### Table of isotopically pure lattice thermal conductivity at 300 K and band gap for crystals of three elements

For 6 crystals of three elements I calculated the isotopically pure lattice thermal conductivity at 300 K and band gap with PBEsol, using the unnamed plane-wave code. The results are in the table below.

\begin{tabular}{lrrr}
\hline
crystal & structure & lattice thermal conductivity at 300 K, single isotopes (W/(m K)) & band gap (eV) \\
\hline
Ca2SnO4 & Pbam & 10.1 & 2.9 \\
Zn2CdS3 & Imm2 & 14.9 & 1.6 \\
CuSi2P3 & Imm2 & 28.2 & 0.0 \\
Al5InN6 & P3m1 & 97.2 & 1.5 \\
Ca2SnO4 & Imma & 11.9 & 2.1 \\
Ga3In2P5 & I-4m2 & 42.2 & 1.0 \\
\hline
\end{tabular}

Of all entries, Ca2SnO4 (Pbam) has the largest band gap, at 2.9 eV, and CuSi2P3 has the smallest, at 0.0 eV. As a rule, the higher the isotopically pure lattice thermal conductivity at 300 K, the smaller the band gap, although the trend is not strict. Al5InN6 does not fit the trend. Compared with CuSi2P3, its isotopically pure lattice thermal conductivity at 300 K is higher (97.2 W/(m K) against 28.2 W/(m K)), while its band gap is larger (1.5 eV against 0.0 eV).

With PBEsol, the calculated band gaps usually come out smaller than the measured values.